### Calculated distance to the site's neighbours and substitution energy for fluorine-doped crystals

For 16 fluorine-doped crystals, the distance to the site's neighbours and substitution energy given below were calculated with PBEsol using Quantum ESPRESSO 7.5.

| crystal | crystal structure | defect | mean distance to neighbours (Å) | substitution energy (eV) |
|---|---|---|---|---|
| SiO2 | P4_2/mnm | F-doped, cell of 24 atoms | 1.97 | 4.554 |
| Na2PHO4 | P2_1 | F-doped, cell of 32 atoms | 1.67 | 2.607 |
| Li3ClO | Pm-3m | F-doped, cell of 40 atoms | 2.05 | 1.881 |
| Al6O | R-3m | F-doped, cell of 28 atoms | 1.96 | 1.479 |
| TiO2 | C2 | F-doped, cell of 24 atoms | 1.94 | 0.828 |
| IrO2 | Pa-3 | F-doped, cell of 24 atoms | 2.08 | 0.405 |
| MgZn5O6 | P31m | F-doped, cell of 36 atoms | 2.17 | 0.196 |
| ZnO | P4_2/mnm | F-doped, cell of 32 atoms | 2.18 | 0.034 |
| RuO2 | rutile | F-doped, cell of 24 atoms | 2.08 | −0.327 |
| Y4ZnP4O | P-43m | F-doped, cell of 40 atoms | 2.32 | −0.403 |
| IClO | R-3 | F-doped, cell of 36 atoms | 2.32 | −0.706 |
| HgS | P6_3mc | F-doped, cell of 36 atoms | 2.88 | −1.015 |
| Sr2PdO3 | Immm | F-doped, cell of 30 atoms | 2.24 | −1.166 |
| CdO | rock salt | F-doped, cell of 32 atoms | 2.44 | −1.209 |
| Ba2PdO3 | Immm | F-doped, cell of 30 atoms | 2.24 | −1.473 |
| LiInO | P4/mmm | F-doped, cell of 24 atoms | 2.26 | −1.887 |

Of all entries, F-doped HgS has the largest distance to the site's neighbours (2.88 Å) and F-doped Na2PHO4 has the smallest (1.67 Å). A higher substitution energy tends to go with a smaller distance to the site's neighbours in this table. For F-doped HgS and F-doped LiInO, the substitution energy is −1.015 eV and −1.887 eV, and the distance to the site's neighbours is 2.88 Å and 2.26 Å. Here the crystal with the higher substitution energy has the larger distance to the site's neighbours, against the tendency.

Only neutral defects appear, and their energies are taken relative to the pure elements.